We calculate the volume per atom, formation energy and lattice parameter c of 8 crystals of space group R-3c with LDA, using CP2K 2026.2, and collect the results in the table below.

| crystal | volume per atom (Å³) | formation energy (eV/atom) | c (Å) |
|---|---|---|---|
| Mg3N2 | 11.906 | -0.85 | 14.281 |
| ZrHgS3 | 21.543 | -1.05 | 17.386 |
| Ca3N2 | 17.409 | -1.08 | 16.348 |
| NaBiO3 | 13.075 | -1.17 | 13.797 |
| LaCuO3 | 11.131 | -2.30 | 12.983 |
| LaAlO3 | 10.553 | -3.66 | 12.956 |
| YAlO3 | 9.723 | -3.71 | 12.439 |
| Sc2O3 | 11.196 | -3.92 | 13.965 |

ZrHgS3 shows the largest lattice parameter c in the table, at 17.386 Å, while YAlO3 has the smallest, at 12.439 Å. In most cases, a larger lattice parameter c goes together with a larger volume per atom. One departure is seen for Mg3N2, whose lattice parameter c of 14.281 Å is larger than the 13.797 Å of NaBiO3, while its volume per atom of 11.906 Å³ is smaller than the 13.075 Å³ of NaBiO3. The 5 crystals that contain oxygen have a mean lattice parameter c of 13.228 Å, the others one of 16.005 Å.